# A look at crystals of two elements through their Fermi velocity and formation energy

None of the numbers in this table were measured. They are the Fermi velocity and formation energy of 8 crystals of two elements, computed with RPBE in the unnamed code. Unlike the other columns, the mean atomic mass requires no calculation of the crystal. The formula alone fixes it.

```
crystal	structure	mean atomic mass (u)	mean Fermi velocity (×10⁵ m/s)	formation energy (eV/atom)
CoTe	NiAs type	93.3	3.341	0.0180
NiSi2	fluorite	38.3	6.906	-0.3135
CoSi2	fluorite	38.4	7.321	-0.4157
CdTe	NiAs type	120.0	4.181	-0.2705
CoMo	R-3m	77.4	3.945	0.2729
CoMo	CsCl type	77.4	3.734	0.2547
RuSi2	fluorite	52.4	4.915	-0.2170
TiSi2	fluorite	34.7	3.784	0.1695
```

On the whole, the Fermi velocity and the formation energy move in opposite directions: where the Fermi velocity is higher, the formation energy is usually lower. One exception is CoMo (R-3m). Its Fermi velocity of 3.945 ×10⁵ m/s is higher than the 3.341 ×10⁵ m/s of CoTe, but its formation energy, at 0.2729 eV/atom, is higher than that of CoTe, at 0.0180 eV/atom. Of all the crystals in the table, CoMo (R-3m) has the highest formation energy, at 0.2729 eV/atom, and CoSi2 has the lowest, at -0.4157 eV/atom. If we separate the 4 crystals that contain silicon from the rest, the mean formation energy comes to -0.1942 eV/atom for that group and 0.0688 eV/atom for the others.